The distance to the site's neighbours, change in volume per atom and maximum gap near the Fermi level of 18 point defects in crystals that contain oxygen fill the table below. None of these numbers is measured. The unnamed code computes them all with r2SCAN+D3(BJ)-ATM.

\begin{tabular}{lrrrrr}
\hline
crystal & crystal structure & defect & mean distance to neighbours (Å) & change in volume (\%) & max. gap near the Fermi level (eV) \\
\hline
BaO & NiAs type & 2.78\% Br & 3.0487 & 1.96 & 2.892 \\
SrTiO3 & I4/mcm & Rh-doped, cell of 40 atoms & 2.7376 & -1.12 & 1.181 \\
SrSiO3 & cubic perovskite & K-doped, cell of 40 atoms & 2.6052 & -0.14 & 3.901 \\
SnO2 & rutile & 12.5\% Se & 2.4789 & 13.31 & 0.204 \\
TiO2 & Pnma & Se-doped, cell of 24 atoms & 2.4562 & 8.06 & 1.651 \\
LiTaO3 & R3c & Se-doped, cell of 40 atoms & 2.4314 & 4.86 & 2.313 \\
ZnO & wurtzite & Cl-doped, cell of 36 atoms & 2.3946 & 3.88 & 1.247 \\
MgSb2O6 & P4\_2/mnm & Cl-doped, cell of 36 atoms & 2.3730 & 5.07 & 1.646 \\
ZrO2 & rutile & La-doped, cell of 24 atoms & 2.3444 & 4.58 & 4.147 \\
CdSnO3 & R-3 & In-doped, cell of 40 atoms & 2.2374 & 0.33 & 1.629 \\
In2O3 & R-3c & Se-doped, cell of 40 atoms & 2.1686 & 1.20 & 1.513 \\
GaAgO2 & Pna2\_1 & Cd-doped, cell of 32 atoms & 2.1601 & 1.39 & 0.387 \\
Ga2O3 & C2/m & Ca-doped, cell of 30 atoms & 2.1322 & 4.14 & 2.941 \\
ZnAl2O4 & spinel & Cd-doped, cell of 56 atoms & 2.0755 & 1.43 & 4.582 \\
KNbO3 & Amm2 & Ta-doped, cell of 40 atoms & 2.0052 & -0.31 & 2.454 \\
GeSnO4 & Cmmm & V-doped, cell of 24 atoms & 1.9428 & 0.61 & 1.238 \\
K3NaSe2O8 & P-3m1 & V-doped, cell of 42 atoms & 1.7049 & 0.72 & 4.487 \\
Cu2O & Pn-3m & 6.25\% Be & 1.5189 & -2.63 & 0.625 \\
\hline
\end{tabular}

The largest maximum gap near the Fermi level belongs to Cd-doped ZnAl2O4 (4.582 eV) and the smallest to SnO2 with 12.5% Se (0.204 eV). Knowing the change in volume per atom of a crystal here tells us little about its maximum gap near the Fermi level. The mean maximum gap near the Fermi level reaches 1.024 eV in the 3 crystals that contain tin and 2.398 eV in the remaining crystals.